## A table of Young's modulus and heat capacity at 300 K for crystals that contain scandium

For this exercise we take 17 crystals that contain scandium and tabulate their Young's modulus and heat capacity at 300 K, values that were calculated with PBEsol using Quantum ESPRESSO.

```
crystal            Young's modulus (GPa)  isobaric heat capacity at 300 K (J/(K·mol of atoms))
Sc2AlN3 (P-3m1)                    388.9                                                  18.5
Sc4SN3 (Pm-3m)                     314.1                                                  20.9
ScAsO4 (I4_1/amd)                  186.5                                                  18.3
ScHf3N4 (Pm-3m)                    450.0                                                  19.6
Sc2SbP (P4/mmm)                    121.3                                                  23.7
Sc3SnB (Pm-3m)                     172.7                                                  21.8
Sc3InC (Pm-3m)                     206.9                                                  22.1
Sc2ZnCd (Heusler)                  102.5                                                  24.9
ScCd (CsCl type)                    94.8                                                  25.1
LaScAs2 (P4/mmm)                   113.7                                                  24.6
ScInN2 (R3m)                       124.3                                                  19.2
Sc4AsP3 (Pm-3m)                    159.0                                                  22.6
Sc3HfN4 (Pm-3m)                    437.6                                                  19.1
ScAl3N4 (Pm-3m)                    460.2                                                  18.0
ScAuO2 (P6_3/mmc)                  119.3                                                  20.1
ScAlN2 (C2/m)                      215.0                                                  17.6
ScInN2 (P4/mmm)                    300.9                                                  20.7
```

If we order the crystals by Young's modulus, the heat capacity at 300 K mostly decreases along the list, so a higher Young's modulus tends to come with a lower heat capacity at 300 K. A case that runs against it is ScHf3N4, whose Young's modulus of 450.0 GPa exceeds the 215.0 GPa of ScAlN2, while its heat capacity at 300 K of 19.6 J/(K·mol of atoms) is higher than the value for ScAlN2, 17.6 J/(K·mol of atoms). Of all the crystals in the table, ScAl3N4 has the highest Young's modulus, 460.2 GPa, and ScCd the lowest, 94.8 GPa. For the 8 crystals that contain nitrogen, the Young's modulus averages 336.4 GPa, whereas the remaining crystals have a mean of 141.9 GPa.